**Computed work function and density of states near the Fermi level of films with (110) faces**

I computed work function and density of states near the Fermi level for 8 films with (110) faces with PBE, using Quantum ESPRESSO. The results are in the table. The geometries come from an earlier LDA relaxation.

```
crystal      crystal structure                    film  work function (eV)  DOS within 0.2 eV of the Fermi level (states/eV per atom)
W2Mo(110)                 Cmme                   6.4 Å               4.293                                                        1.0
RuSi(110)            CsCl type                  10.2 Å               4.950                                                        0.4
Mo(110)                      –  9 Å, Mo at the surface               4.597                                                        0.9
WMo(110)                     –   9 Å, W at the surface               4.829                                                        0.7
AgMo(110)                    –  9 Å, Ag at the surface               4.515                                                        0.6
ZrN(110)             rock salt                   8.0 Å               2.911                                                        0.5
TiMo(110)                    –  9 Å, Ti at the surface               4.583                                                        1.6
Al5Co2(110)               C2/m                  10.4 Å               4.365                                                        0.6
```

TiMo(110) has the highest density of states near the Fermi level in the table, 1.6 states/eV per atom. RuSi(110) has the lowest, 0.4 states/eV per atom. The density of states near the Fermi level does not track the work function here, as far as I can see. Compare Mo(110) and TiMo(110): work function 4.597 eV and 4.583 eV, nearly equal. Density of states near the Fermi level 0.9 states/eV per atom and 1.6 states/eV per atom, clearly apart.